The distance to the site's neighbours and maximum gap near the Fermi level of 16 point defects in crystals that contain oxygen were calculated with PBE+D3(BJ) by means of VASP 6.6.1. The values are reported in the table below.

| crystal | crystal structure | defect | mean distance to neighbours (Å) | max. gap near the Fermi level (eV) |
|---|---|---|---|---|
| SiO2 | I4/mcm | B-doped, cell of 24 atoms | 1.51 | 4.682 |
| SnP2O6 | R3 | 12.5% Si | 1.61 | 0.819 |
| AgIO4 | I-42m | Se-doped, cell of 24 atoms | 1.69 | 1.305 |
| CdMoTeO6 | P-42_1m | Al-doped, cell of 36 atoms | 1.84 | 2.886 |
| Hg2SiO4 | Fddd | Ga-doped, cell of 28 atoms | 1.87 | 0.949 |
| MgZnO2 | Pmma | 25% Al, +2% biaxial strain in the (100) plane | 1.91 | 1.286 |
| MgAl2SiO6 | P-3m1 | Ga-doped, cell of 40 atoms | 2.00 | 3.081 |
| NiO2 | P-3m1 | Au-doped, −0.5% biaxial strain in the (0001) plane, cell of 27 atoms | 2.00 | 0.853 |
| ZnSn3O4 | I4mm | 8.33% Sb | 2.12 | 1.101 |
| WMoO4 | P-6m2 | 6.25% F, −1% biaxial strain in the (0001) plane | 2.19 | 0.691 |
| SnPbO2 | P4/nmm | 6.25% N, +1.6% biaxial strain in the (001) plane | 2.30 | 0.599 |
| ZnSn2O3 | P2_1/m | Cd-doped, cell of 24 atoms | 2.33 | 0.723 |
| SrH4O3 | Pmc2_1 | Y-doped, cell of 32 atoms | 2.77 | 4.181 |
| LuScBr2O2 | P4mm | Te-doped, cell of 24 atoms | 3.37 | 2.076 |
| LuIO | P4/nmm | Te-doped, cell of 24 atoms | 3.75 | 2.475 |
| YIO | P4/nmm | Te-doped, cell of 24 atoms | 3.80 | 2.621 |

The distance to the site's neighbours ranges from 1.51 Å for B-doped SiO2 to 3.80 Å for Te-doped YIO. The distance to the site's neighbours and the maximum gap near the Fermi level do not appear to be related in any clear way for the crystals listed here. A mean distance to the site's neighbours of 3.08 Å is obtained for the 3 crystals that contain iodine, as compared with 2.14 Å for the others.